Computed mean nearest-neighbour distance, band gap and ionisation energy for films that contain selenium

Calculations with PBEsol, carried out in VASP 6.6.1, provide the mean nearest-neighbour distance, band gap and ionisation energy of the 11 films that contain selenium listed in the table below.

| crystal | crystal structure | film | mean nearest-neighbour distance (Å) | band gap (eV) | ionisation energy (eV) |
|---|---|---|---|---|---|
| ZnHgSe2(11-20) | P3m1 | 4.1 Å | 2.421 | 2.0 | 5.8 |
| ZnBeCdSe3(11-20) | P3m1 | 7.9 Å | 2.333 | 2.0 | 5.8 |
| Mg5Zn5Se6O4(11-20) | – | 10 Å, O at the surface | 2.163 | 1.7 | 5.4 |
| Cd4Te2SeS(11-20) | R3m | 11.0 Å | 2.630 | 1.2 | 5.4 |
| Hg5Se4S(11-20) | R3m | 8.6 Å | 2.563 | 0.6 | 5.3 |
| Cd2Hg3Te4Se(100) | Imm2 | 4.6 Å | 2.687 | 1.5 | 5.2 |
| Mg2SeS(100) | Pmmn | 9.4 Å | 2.536 | 1.1 | 4.9 |
| Pb2TeSe(11-20) | R-3m | 9.0 Å | 2.908 | 0.9 | 4.8 |
| Sc2Ge2Te3Se2(010) | Cm | 11.4 Å | 2.677 | 0.8 | 4.7 |
| Pb3TeSe2(110) | I4/mmm | 9.3 Å | 3.014 | 0.5 | 4.4 |
| RbGdSe2(11-20) | R-3m | 8.4 Å | 2.918 | 1.3 | 4.4 |

Averaged over the 3 crystals that contain zinc, the ionisation energy is 5.7 eV. For the others, the mean is 4.9 eV. On the whole, the mean nearest-neighbour distance is smaller where the ionisation energy is higher. Compared with Mg5Zn5Se6O4(11-20), ZnHgSe2(11-20) has the higher ionisation energy (5.8 eV against 5.4 eV) and nevertheless the larger mean nearest-neighbour distance (2.421 Å against 2.163 Å), contrary to the tendency.